### Computed effective electron mass, effective hole mass, volume per atom and density for a set of crystals that contain antimony

For 9 crystals that contain antimony, the effective electron mass, effective hole mass, volume per atom and density were calculated with LDA using Quantum ESPRESSO, and the results are gathered in the following table.

| crystal | electron mass (mₑ) | hole mass (mₑ) | volume per atom (Å³) | density (g/cm³) |
|---|---|---|---|---|
| AlGaSbAs (R3m) | 0.081 | 0.110 | 25.0 | 4.87 |
| Al2SbAs (R3m) | 0.100 | 0.195 | 25.3 | 4.11 |
| GaAlSb2 (P-4m2) | 0.113 | 0.097 | 28.1 | 5.03 |
| AlSb (wurtzite) | 0.150 | 0.214 | 28.4 | 4.34 |
| LiLaSb2O7 (I-4m2) | 0.243 | 4.502 | 13.2 | 5.72 |
| Nb2Fe2SbAs (P-4m2) | 0.278 | 0.983 | 15.7 | 8.73 |
| B2SbAs (R3m) | 0.303 | 0.227 | 15.4 | 5.87 |
| B6Sb5P (P3m1) | 0.381 | 0.224 | 16.4 | 5.93 |
| CuSbCl4 (P2/m) | 0.629 | 1.040 | 22.2 | 4.08 |

Of all the crystals listed, AlSb shows the largest volume per atom (28.4 Å³), while the smallest volume per atom belongs to LiLaSb2O7 (13.2 Å³). Looking across the table, the effective hole mass is mostly smaller where the volume per atom is larger, even if this does not hold for every pair of crystals. The comparison between AlSb and AlGaSbAs does not fit this picture. The volume per atom of AlSb is 28.4 Å³, larger than the 25.0 Å³ of AlGaSbAs, but the effective hole mass of AlSb is larger, at 0.214 mₑ compared with 0.110 mₑ. Taken as a group, the 4 crystals that contain aluminium show a mean volume per atom of 26.7 Å³, compared with 16.6 Å³ for the others.